## Calculated mean nearest-neighbour distance and energy above the bulk of single layers that contain bromine

The table below lists the mean nearest-neighbour distance and energy above the bulk of 15 single layers that contain bromine. All values were calculated with MACE-MPA-0+D3(BJ) in MACE.

```
crystal       mean nearest-neighbour distance (Å)  energy above the bulk (J/m²)
BiBr3                                        2.89                           0.1
Bi2I3Br3                                     2.96                           0.2
ZrHf2TiBr4N4                                 2.28                           0.2
ZrBrN                                        2.36                           0.2
LiBiBr2Cl2                                   2.67                           0.2
NiBr2                                        2.54                           0.2
TiBrN                                        2.21                           0.3
CrBr2                                        2.53                           0.3
Hf2BrN2Cl                                    2.34                           0.3
NaLiNb2Br12                                  2.57                           0.3
LuScBr2O2                                    2.43                           0.4
Nb2SeS3Br4                                   2.43                           0.4
Sb4AsTe4Br                                   2.90                           0.4
HfTiAs2Br2                                   2.61                           0.5
ZrAsBr                                       2.70                           0.6
```

Looking at the mean nearest-neighbour distance column, Bi2I3Br3 comes out on top with 2.96 Å and TiBrN at the bottom with 2.21 Å. There is no clear connection here between the mean nearest-neighbour distance and the energy above the bulk. The crystals BiBr3 and Sb4AsTe4Br have nearly the same mean nearest-neighbour distance, 2.89 Å and 2.90 Å, but clearly different values of the energy above the bulk, 0.1 J/m² and 0.4 J/m².